# Table of calculated band gaps: crystals that contain phosphorus

This table gives calculated values, not measured ones: the band gaps of 8 crystals that contain phosphorus, obtained with PBE in GPAW 26.7.0. All calculations use structures relaxed beforehand with PBEsol. The mean atomic mass in the table follows from the formula and is not a calculated result.

| crystal | mean atomic mass (u) | band gap (eV) |
|---|---|---|
| GaBP2 (P3m1) | 35.6 | 0.42 |
| Al2GaP3 (C222_1) | 36.1 | 1.61 |
| GaP (R-3m) | 50.3 | 0.82 |
| BaPCl (I4mm) | 67.9 | 0.25 |
| In2PN (P4/mmm) | 68.7 | 0.00 |
| GaIn3AsP3 (Pmm2) | 72.8 | 0.48 |
| Sn2AsP (P4/mmm) | 85.8 | 0.00 |
| Li2PbBiP (P4mm) | 92.2 | 0.00 |

A higher mean atomic mass tends to go with a smaller band gap in this table. Counter to this tendency, the band gap of GaP (0.82 eV) is larger than that of GaBP2 (0.42 eV), even though the mean atomic mass of GaP is higher (50.3 u vs 35.6 u). A close match in mean atomic mass (35.6 u for GaBP2, 36.1 u for Al2GaP3) comes with a clear difference in band gap (0.42 eV for GaBP2, 1.61 eV for Al2GaP3). Among the 4 crystals that contain gallium, the mean band gap is 0.83 eV, against 0.06 eV for all other entries.